## Debye temperature, mean nearest-neighbour distance and minimum direct gap for crystals that contain zinc

The following Debye temperature, mean nearest-neighbour distance and minimum direct gap of 6 crystals that contain zinc come from calculations I ran in the unnamed code with HISS.

```
crystal     structure  elastic Debye temperature (K)  mean nearest-neighbour distance (Å)  minimum direct gap (eV)
HfZn2SiO6          R3                          625.8                                 1.85                    6.560
ZnS          wurtzite                          370.8                                 2.33                    3.992
Zn2SeO          P-4m2                          337.4                                 2.17                    2.082
Zn2AlAgTe4      I-42m                          219.9                                 2.65                    2.422
Zn2AlAuTe4      I-42m                          218.7                                 2.64                    2.095
ZnCd3Te4         P3m1                          180.8                                 2.76                    1.951
```

HfZn2SiO6 has the highest Debye temperature in the table, at 625.8 K, and ZnCd3Te4 the lowest, at 180.8 K. I see a general tendency for the Debye temperature to decrease as the mean nearest-neighbour distance increases.

ZnS goes against this. Its mean nearest-neighbour distance is larger than that of Zn2SeO (2.33 Å against 2.17 Å), yet its Debye temperature is higher (370.8 K against 337.4 K). Mean Debye temperature: 206.5 K for the 3 crystals that contain tellurium, 444.7 K for the rest.